Listed below are 15 crystals of space group P2_1/c with their formation energy, density and volume per atom, as obtained from SevenNet-l3i5 calculations in SevenNet. Unlike the other columns, the mean atomic mass is determined by the composition alone and does not come from the calculations. The ability to make all of these crystals is not demonstrated by the calculations. Some exist only on paper.

```
crystal    formation energy (eV/atom)  mean atomic mass (u)  density (g/cm³)  volume per atom (Å³)
Na2ZnTe2                       −0.756                  73.3            3.970                30.663
PdPtTe4                        −0.314                 135.3            8.938                25.139
Na2ZnSe2                       −0.945                  53.9            3.587                24.934
CdCoSb4                        −0.069                 109.7            7.458                24.433
Ag2Te                          −0.062                 114.4            8.092                23.486
Na2ZnS2                        −1.000                  35.1            2.670                21.826
CdP4                           −0.093                  47.3            3.734                21.018
CoAuSe4                        −0.114                  95.3            7.977                19.837
Ca2TaBiO6                      −2.462                  56.6            6.613                14.215
LiLa2TaO6                      −3.143                  56.2            7.002                13.321
HfSnO4                         −2.566                  60.2            7.881                12.684
ZrO2                           −3.348                  41.1            5.574                12.236
LuYAl2O6                       −3.129                  41.4            5.627                12.213
HfO2                           −3.555                  70.2            9.967                11.690
NbNO                           −1.654                  41.0            6.125                11.108
```

For most crystals in the table, a larger volume per atom is accompanied by a higher formation energy. An exception to this tendency is Na2ZnTe2: its volume per atom is larger than that of Ag2Te (30.663 Å³ against 23.486 Å³), yet its formation energy is lower (−0.756 eV/atom against −0.062 eV/atom). The 7 crystals that contain oxygen have a mean volume per atom of 12.495 Å³, the remaining ones a mean of 23.917 Å³. For the series Na2ZnS2 21.826 Å³, Na2ZnSe2 24.934 Å³, Na2ZnTe2 30.663 Å³, where only one element changes down its group, the volume per atom is found to increase monotonically. The largest volume per atom in the table is found for Na2ZnTe2 (30.663 Å³), the smallest for NbNO (11.108 Å³).